## Results for silver-doped crystals: substitution energy, change in volume per atom and distance to the site's neighbours

This table gives the substitution energy, change in volume per atom and distance to the site's neighbours for 16 silver-doped crystals. The values come from calculations with SevenNet-0, done in SevenNet.

| crystal | crystal structure | defect | substitution energy (eV) | change in volume (%) | mean distance to neighbours (Å) |
|---|---|---|---|---|---|
| Ca2ZnP2 | I4/mmm | Ag-doped, cell of 25 atoms | 3.13 | -1.965 | 2.790 |
| SnSe | rock salt | Ag-doped, cell of 32 atoms | 0.46 | -1.814 | 2.944 |
| Sr2TiSnO6 | I4/m | Ag-doped, cell of 40 atoms | 6.71 | -0.620 | 2.891 |
| Nb3Au2 | I4/mmm | Ag-doped, cell of 25 atoms | 0.46 | -0.143 | 3.058 |
| Pd | fcc | Ag-doped, cell of 27 atoms | -0.05 | 0.523 | 2.820 |
| Zr3Ti2Si3 | P6_3/mcm | Ag-doped, cell of 32 atoms | 1.74 | 0.637 | 2.822 |
| Os | hcp | Ag-doped, cell of 36 atoms | 2.54 | 0.879 | 2.827 |
| La2Al7Cu | P4mm | Ag-doped, cell of 40 atoms | 0.27 | 0.888 | 2.593 |
| PtIrSi2 | P2_1/m | Ag-doped, cell of 32 atoms | 1.72 | 1.231 | 2.780 |
| ZnSiN2 | Pna2_1 | Ag-doped, cell of 32 atoms | 2.90 | 1.595 | 2.214 |
| Ta2O5 | C2/c | Ag-doped, cell of 28 atoms | 12.97 | 1.661 | 2.111 |
| Mg4ZnO5 | R-3m | Ag-doped, cell of 40 atoms | 5.83 | 1.835 | 2.292 |
| MgNi | CsCl type | Ag-doped, cell of 32 atoms | -0.11 | 2.094 | 2.754 |
| LuNi2B2C | I4/mmm | Ag-doped, cell of 30 atoms | 1.70 | 2.340 | 2.271 |
| Cu3Ge | P6_3/mmc | Ag-doped, cell of 24 atoms | 0.38 | 2.419 | 2.718 |
| TiSiO4 | Cmmm | Ag-doped, cell of 24 atoms | 9.89 | 6.255 | 2.128 |

The distance to the site's neighbours of Ag-doped Nb3Au2 is 3.058 Å, the largest in the table. The distance to the site's neighbours of Ag-doped Ta2O5 is 2.111 Å, the smallest. The table shows an inverse link. A larger distance to the site's neighbours mostly comes with a smaller change in volume per atom. The tendency fails for Ag-doped Cu3Ge and Ag-doped ZnSiN2. Of the two, Ag-doped Cu3Ge has the larger distance to the site's neighbours, with 2.718 Å against 2.214 Å. But the change in volume per atom of Ag-doped Cu3Ge is larger: 2.419 % against 1.595 %.